# Table of entropy at 298 K, mean nearest-neighbour distance and maximum zone-centre phonon frequency without LO shift: crystals that contain sulfur

We calculated the entropy at 298 K, mean nearest-neighbour distance and maximum zone-centre phonon frequency without LO shift of 15 crystals that contain sulfur with PET-OMAD-S in UPET and give the results in the table. The mean atomic mass is read off the formula, so it does not depend on the calculations.

| crystal | structure | entropy at 298 K (J/(K·mol of atoms)) | mean atomic mass (u) | mean nearest-neighbour distance (Å) | max. phonon at Γ, no LO shift (cm⁻¹) |
|---|---|---|---|---|---|
| BeSO4 | I-4 | 13 | 17.51 | 1.5043 | 1109 |
| Na2S | antifluorite | 33 | 26.01 | 2.8177 | 199 |
| NaScS2 | R-3m | 28 | 33.02 | 2.6413 | 338 |
| CuBS2 | I-42d | 20 | 34.62 | 2.0139 | 651 |
| ZnBeS2 | P3m1 | 22 | 34.63 | 2.1551 | 569 |
| NiS | NiAs type | 32 | 45.38 | 2.3397 | 285 |
| NiAsS | P2_13 | 27 | 55.23 | 2.3098 | 325 |
| CoAsS | P2_13 | 22 | 55.30 | 2.2655 | 390 |
| MgCd2S3 | Imm2 | 33 | 57.55 | 2.4697 | 337 |
| CuInS2 | I-42d | 34 | 60.62 | 2.3332 | 313 |
| HfSiS | P4/nmm | 26 | 79.55 | 2.5761 | 373 |
| HfS2 | P2_1/c | 30 | 80.87 | 2.5226 | 391 |
| Cd3HgS4 | P-4m2 | 38 | 83.26 | 2.5258 | 282 |
| MoTeS | F-43m | 33 | 85.20 | 2.5135 | 424 |
| Cd2TeS | P-4m2 | 42 | 96.12 | 2.6159 | 236 |

The highest entropy at 298 K in the set belongs to Cd2TeS at 42 J/(K·mol of atoms), the lowest to BeSO4 at 13 J/(K·mol of atoms). Sorting by entropy at 298 K roughly sorts by maximum zone-centre phonon frequency without LO shift as well, but in the opposite direction. MoTeS and NiAsS go the other way. Although the entropy at 298 K of MoTeS is higher (33 J/(K·mol of atoms) versus 27 J/(K·mol of atoms)), its maximum zone-centre phonon frequency without LO shift of 424 cm⁻¹ is higher than the 325 cm⁻¹ found for NiAsS.